The table lists the band gap and volume per atom of 12 crystals of 5 elements, calculated with PBEsol in VASP.

```
crystal        structure  band gap (eV)  volume per atom (Å³)
HfTiNbWN4           P2/m           0.00                  10.3
NaLiMoSnO6            R3           2.29                  11.2
Mg2WMoH4O10           P1           4.15                  11.8
Ba3GeSnB6O16          P1           3.39                  12.2
ZrHfTiMoO8            P2           0.00                  13.0
BaAlGaO3F2         P-62c           4.05                  13.0
NiPd6PtSi4Ge4         Cm           0.00                  14.9
Ca2Mg2ScHfGe4       Amm2           0.00                  20.6
Cd2SiGeAs2P2          P1           0.72                  22.9
Al2GaInSe5S           Pm           0.70                  25.3
Cs2Rb2CuIrC4        P3m1           0.83                  26.7
K2Li3TlI3Br3          Cm           3.30                  30.0
```

Of all entries, K2Li3TlI3Br3 has the largest volume per atom (30.0 Å³) and HfTiNbWN4 the smallest volume per atom (10.3 Å³). Within this table, the volume per atom cannot be read from the band gap.